Using PBEsol in the unnamed code, we obtained the mean nearest-neighbour distance and work function of 12 films with (010) faces. The table shows them.

| crystal | crystal structure | film | mean nearest-neighbour distance (Å) | work function (eV) |
|---|---|---|---|---|
| InBi(010) | Immm | 12.4 Å | 3.0501 | 4.3 |
| LuZr(010) | Cm | 4.9 Å | 3.0316 | 3.1 |
| AuSn4(010) | – | 12 Å, Sn at the surface | 2.8323 | 4.1 |
| Li2Ga(010) | – | 9 Å, Li at the surface | 2.6887 | 3.6 |
| Sc2Pt3Si2(010) | Pbam | 13.0 Å | 2.5228 | 3.7 |
| Ta2As3P(010) | Cm | 6.7 Å | 2.5043 | 4.6 |
| PdSe2(010) | Pa-3 | 6.4 Å | 2.4632 | 5.0 |
| TaWMoP3(010) | Amm2 | 6.5 Å | 2.4490 | 4.5 |
| NiCu2(010) | Immm | 7.0 Å | 2.4449 | 4.9 |
| Fe2Co(010) | Fmmm | 7.9 Å | 2.3886 | 5.0 |
| PtSi(010) | Pnma | 5.4 Å | 2.3757 | 4.9 |
| Cu2GeS3(010) | Imm2 | 22.1 Å | 2.2226 | 4.8 |

Work function and mean nearest-neighbour distance mostly run in opposite directions. A larger work function usually comes with a smaller mean nearest-neighbour distance. Compare PdSe2(010) with Cu2GeS3(010). The work function of PdSe2(010) is larger, at 5.0 eV against 4.8 eV. But its mean nearest-neighbour distance is larger, at 2.4632 Å against 2.2226 Å. InBi(010) and Li2Ga(010) form another counterexample. The work function of InBi(010) is larger (4.3 eV against 3.6 eV), while its mean nearest-neighbour distance is larger (3.0501 Å against 2.6887 Å).